Computed band gap and volume per atom of selected crystals of space group Fm-3m

This table gives the band gap and volume per atom of 12 crystals of space group Fm-3m, as obtained from LDA calculations carried out in GPAW.

\begin{tabular}{lrr}
\hline
crystal & band gap (eV) & volume per atom (Å³) \\
\hline
Sr2ZnMoO6 & 1.9 & 11.853 \\
BaSrTi2O6 & 1.8 & 11.917 \\
TiTaRh6 & 0.0 & 13.735 \\
Ti6AlSnC2 & 0.0 & 14.115 \\
NiW3 & 0.0 & 14.191 \\
AlW3 & 0.0 & 15.011 \\
TaW3 & 0.0 & 15.710 \\
Ga6Mo & 0.0 & 16.361 \\
Ta3Mo & 0.0 & 16.531 \\
Li6CdCl8 & 4.0 & 17.073 \\
CaLi6Cl8 & 6.0 & 17.422 \\
Ba2SbPS6 & 0.0 & 22.332 \\
\hline
\end{tabular}

Among the crystals in the table, Ba2SbPS6 has the largest volume per atom (22.332 Å³) and Sr2ZnMoO6 has the smallest volume per atom (11.853 Å³). The volume per atom does not follow the band gap in any obvious way here.